## Electron affinity, band gap and ionisation energy in films that contain sodium

Below are electron affinity, band gap and ionisation energy for 13 films that contain sodium. The values come from r2SCAN calculations run in VASP 6.6.1. All crystals were relaxed with PBE first.

\begin{tabular}{lrrrrr}
\hline
crystal & crystal structure & film & electron affinity (eV) & band gap (eV) & ionisation energy (eV) \\
\hline
NaLi2Bi(0001) & – & 8 Å, Na at the surface & 1.515 & 0.4 & 1.893 \\
Na3Sb(10-10) & P6\_3/mmc & 4.6 Å & 2.247 & 0.6 & 2.809 \\
NaAlGe(100) & P4/nmm & 4.2 Å & 2.883 & 0.3 & 3.171 \\
Cs3Na6B3Se2O7(100) & – & 9 Å, Se at the surface & 1.350 & 2.2 & 3.518 \\
Na6PbO5(100) & I4mm & 11.7 Å & 3.457 & 0.3 & 3.715 \\
Na4IrO4(001) & I4/m & 7.1 Å & 3.217 & 0.8 & 3.987 \\
Na2S(010) & Pnma & 10.8 Å & 1.911 & 2.4 & 4.288 \\
NaCrSe2(11-20) & R-3m & 7.6 Å & 4.205 & 0.4 & 4.584 \\
Na2Te(110) & – & 8 Å, Na at the surface & 2.371 & 2.4 & 4.759 \\
NaBiTe2(11-20) & R-3m & 9.0 Å & 3.644 & 1.4 & 5.092 \\
CsNaF2(11-20) & R-3m & 9.5 Å & 0.452 & 5.3 & 5.737 \\
NaNO2(010) & Imm2 & 8.2 Å & 4.375 & 2.1 & 6.521 \\
NaSbO3(10-11) & R-3 & 4.5 Å & 3.876 & 2.9 & 6.727 \\
\hline
\end{tabular}

Mostly, the band gap is larger in crystals whose ionisation energy is higher. Against the trend, NaCrSe2(11-20) has a higher ionisation energy than Cs3Na6B3Se2O7(100), 4.584 eV against 3.518 eV, and a band gap that is smaller, 0.4 eV against 2.2 eV.